This page collects calculated maximum shift of a host atom and maximum atomic spin moment for 8 point defects in crystals that contain manganese. The calculations used PBE as implemented in the unnamed code.

\begin{tabular}{lrrrr}
\hline
crystal & crystal structure & defect & max. shift of a host atom (Å) & max. spin moment of an atom (μB) \\
\hline
K2MnPI & Ima2 & P-on-Mn antisite, cell of 30 atoms & 0.62 & 4.0 \\
MnHg & CsCl type & Hg vacancy, cell of 31 atoms & 0.09 & 3.9 \\
MnPt3 & Cu3Au type & Pt vacancy, cell of 31 atoms & 0.06 & 3.8 \\
MnCuAs & Pnma & As-on-Cu antisite, cell of 24 atoms & 0.78 & 3.3 \\
MnIn2FeO6 & P-6m2 & O interstitial, cell of 31 atoms & 0.30 & 3.1 \\
MnFe2Co6Si3 & I4/mmm & Co vacancy (next to 4 Fe and 4 Si), cell of 23 atoms & 0.12 & 3.0 \\
Ta3Mn3Sb2 & Pmm2 & Mn-on-Sb antisite (site 1 of 2), cell of 32 atoms & 0.25 & 2.6 \\
LaMn2Si2 & I4/mmm & Si vacancy, cell of 24 atoms & 0.25 & 2.5 \\
\hline
\end{tabular}

In this set, the maximum atomic spin moment does not follow the maximum shift of a host atom in any clear way.